I calculated the lattice parameter b and lattice parameter c of 9 crystals of space group Cmmm that contain selenium with PBE, using GPAW, and collected the results in the table below.

| crystal | b (Å) | c (Å) |
|---|---|---|
| HfSnSe4 | 9.2060 | 3.9803 |
| SiSnSe4 | 8.9721 | 3.8263 |
| NbSeO | 9.1811 | 3.2410 |
| Ge3SnSe4 | 11.5129 | 4.0639 |
| TaVSe4 | 8.8606 | 3.5728 |
| TaCrSe4 | 8.7690 | 3.6214 |
| TaFeSe4 | 8.6465 | 3.5674 |
| Mg3ZnSe4 | 11.0009 | 3.8629 |
| GeSnSe4 | 9.0456 | 3.9286 |

As a rule, the lattice parameter b is larger where the lattice parameter c is larger, though not in every case. This does not hold for TaCrSe4 and NbSeO: TaCrSe4 has the larger lattice parameter c of the two, 3.6214 Å against 3.2410 Å, and still the smaller lattice parameter b, 8.7690 Å against 9.1811 Å. The lattice parameter c ranges from 3.2410 Å for NbSeO up to 4.0639 Å for Ge3SnSe4.